Calculated lattice parameter a and minimum direct gap of crystals of space group P4/nmm

Listed here are lattice parameter a and minimum direct gap for 16 crystals of space group P4/nmm. They were obtained from calculations with the unnamed code at the r2SCAN+D3(BJ) level.

| crystal | a (Å) | minimum direct gap (eV) |
|---|---|---|
| KLiSe | 4.4525 | 3.377 |
| BaClF | 4.3841 | 5.931 |
| BaCdPF | 4.3248 | 1.451 |
| BaSnF4 | 4.3167 | 3.990 |
| SrClF | 4.1044 | 6.490 |
| ZnSe | 4.0692 | 2.095 |
| LaBiS2O | 4.0284 | 1.117 |
| Bi2S2O | 3.9449 | 1.100 |
| BiBrO | 3.9179 | 2.786 |
| ZnCdSn2O4 | 3.9069 | 1.272 |
| LuBiS2O | 3.8552 | 1.007 |
| CaClF | 3.8530 | 6.289 |
| MgZnSn2O4 | 3.8459 | 1.791 |
| CaHBr | 3.8256 | 4.463 |
| ZrSO | 3.5871 | 1.147 |
| LiHO | 3.4859 | 5.039 |

Sorting the crystals by lattice parameter a gives no systematic ordering of the minimum direct gap. KLiSe has the largest lattice parameter a in this set (4.4525 Å). The smallest value is that of LiHO (3.4859 Å). For the series CaClF 3.8530 Å, SrClF 4.1044 Å, BaClF 4.3841 Å, in which only one element changes down its group, each step raises the lattice parameter a. Splitting the table by whether the crystals contain barium gives mean lattice parameters a of 4.3419 Å for those 3 crystals and 3.9136 Å for the others.